**Outward shift of the neighbours, maximum gap near the Fermi level and maximum shift of a host atom of point defects in crystals that contain silicon**

Here you find calculated outward shift of the neighbours, maximum gap near the Fermi level and maximum shift of a host atom for 11 point defects in crystals that contain silicon. The method is PBE, and the program is the unnamed code.

<table>
<tr><th>crystal</th><th>crystal structure</th><th>defect</th><th>mean outward shift of neighbours (Å)</th><th>max. gap near the Fermi level (eV)</th><th>max. shift of a host atom (Å)</th></tr>
<tr><td>SiO2</td><td>C222_1</td><td>O vacancy (site 3 of 3), cell of 35 atoms</td><td>−0.30</td><td>5.4</td><td>0.70</td></tr>
<tr><td>TiSiO4</td><td>P2</td><td>O vacancy (site 6 of 6), cell of 35 atoms</td><td>−0.26</td><td>2.3</td><td>0.46</td></tr>
<tr><td>SnSiO4</td><td>Cmmm</td><td>O vacancy (4-fold site), cell of 23 atoms</td><td>−0.22</td><td>2.2</td><td>0.84</td></tr>
<tr><td>Si3Ge4Sn</td><td>P-4m2</td><td>Ge-on-Sn antisite, cell of 32 atoms</td><td>−0.12</td><td>0.2</td><td>0.13</td></tr>
<tr><td>Si2N2O</td><td>Cmc2_1</td><td>N vacancy, cell of 39 atoms</td><td>−0.09</td><td>1.8</td><td>0.29</td></tr>
<tr><td>Zn4SiGeO8</td><td>I-4</td><td>O vacancy (next to 1 Si), cell of 41 atoms</td><td>−0.09</td><td>2.1</td><td>0.33</td></tr>
<tr><td>SiGe3Sn2N8</td><td>R-3m</td><td>N vacancy (next to 2 Ge, 1 Si and 1 Sn), cell of 27 atoms</td><td>0.02</td><td>1.5</td><td>0.24</td></tr>
<tr><td>SiGe3</td><td>R-3m</td><td>Ge-on-Si antisite, cell of 72 atoms</td><td>0.04</td><td>0.3</td><td>0.05</td></tr>
<tr><td>AlCuSiSe4</td><td>I-4</td><td>Cu-on-Si antisite, cell of 35 atoms</td><td>0.07</td><td>1.4</td><td>0.08</td></tr>
<tr><td>ZrHfSi2O8</td><td>Pm</td><td>O vacancy (site 4 of 8), cell of 23 atoms</td><td>0.09</td><td>1.8</td><td>0.38</td></tr>
<tr><td>ZnSiO3</td><td>R-3</td><td>Zn-on-Si antisite, cell of 40 atoms</td><td>0.18</td><td>3.1</td><td>0.24</td></tr>
</table>

As a rule, a larger maximum shift of a host atom comes with a larger maximum gap near the Fermi level. There may be exceptions. Not all crystals follow it. The O vacancy in ZrHfSi2O8 has a larger maximum shift of a host atom than the Zn-on-Si antisite in ZnSiO3, 0.38 Å versus 0.24 Å. Its maximum gap near the Fermi level, however, is smaller: 1.8 eV versus 3.1 eV. The Ge-on-Sn antisite in Si3Ge4Sn has the smallest maximum gap near the Fermi level of all entries. The O vacancy in SiO2 has the largest maximum gap near the Fermi level.